The following table contains calculated values of the distance to the site's neighbours, change in volume per atom and maximum gap near the Fermi level for 13 point defects in crystals that contain carbon. The calculations were performed in the unnamed code with PBEsol.

\begin{tabular}{lrrrrr}
\hline
crystal & crystal structure & defect & mean distance to neighbours (Å) & change in volume (\%) & max. gap near the Fermi level (eV) \\
\hline
Si5SnC6 & Cm & Al-doped, cell of 48 atoms & 1.974 & -1.403 & 0.805 \\
MnCN2 & R-3m & O-doped, cell of 32 atoms & 1.219 & -0.243 & 0.472 \\
Sc4C3 & I-43d & Cd-doped, cell of 28 atoms & 2.309 & 0.183 & 0.315 \\
HfSiC2 & P6\_3mc & Al-doped, +0.8\% biaxial strain in the (0001) plane, cell of 32 atoms & 2.065 & 0.281 & 1.070 \\
C & diamond & 1.85\% N & 1.589 & 0.316 & 3.108 \\
CsCuC2 & P4\_2/mmc & P-doped, cell of 32 atoms & 1.628 & 0.624 & 1.232 \\
SiC & P6\_3mc & 3.12\% P & 2.147 & 1.812 & 0.964 \\
Al4C3 & R-3m & Tl-doped, cell of 49 atoms & 2.088 & 1.819 & 1.416 \\
Al4CO4 & Cmc2\_1 & 6.25\% S & 2.211 & 2.050 & 2.041 \\
MgCN2 & P6\_3/mmc & Sb-doped, cell of 72 atoms & 2.457 & 2.768 & 2.332 \\
AgCSN & Pnnm & Bi-doped, cell of 32 atoms & 2.218 & 3.853 & 1.270 \\
CuBC4N4 & P-43m & Bi-doped, cell of 40 atoms & 2.423 & 3.967 & 1.389 \\
Si2CO6 & C2 & 25\% Sb & 1.995 & 8.080 & 2.989 \\
\hline
\end{tabular}

The data indicate that change in volume per atom and maximum gap near the Fermi level tend to increase together. A larger change in volume per atom is mostly accompanied by a larger maximum gap near the Fermi level. The tendency is not followed by Bi-doped AgCSN and C with 1.85% N. Here Bi-doped AgCSN has the larger change in volume per atom, 3.853 % compared with 0.316 %, while its maximum gap near the Fermi level of 1.270 eV is smaller than the value of 3.108 eV for C with 1.85% N. Of the crystals in the table, C with 1.85% N has the largest maximum gap near the Fermi level, at 3.108 eV, and Cd-doped Sc4C3 has the smallest, at 0.315 eV.